This table collects the density of states near the Fermi level and Fermi velocity of 10 crystals of space group P3m1. Each value was calculated in SIESTA 5.4.2 with LDA. All calculations start from structures relaxed beforehand with PBE+D3(BJ).

| crystal | DOS within 0.2 eV of the Fermi level (states/eV per atom) | mean Fermi velocity (×10⁵ m/s) |
|---|---|---|
| InAuS2 | 0.18 | 3.7 |
| HfTeSe | 0.22 | 4.2 |
| HfTeS | 0.24 | 4.0 |
| ZrTeSe | 0.25 | 4.2 |
| AuBiS2 | 0.25 | 5.0 |
| TlAuS2 | 0.33 | 3.0 |
| TiTeS | 0.44 | 3.2 |
| NiTeSe | 0.48 | 5.6 |
| SnTeSe | 0.51 | 7.5 |
| NbBrN | 1.06 | 2.2 |

No clear trend connects the Fermi velocity with the density of states near the Fermi level among these crystals.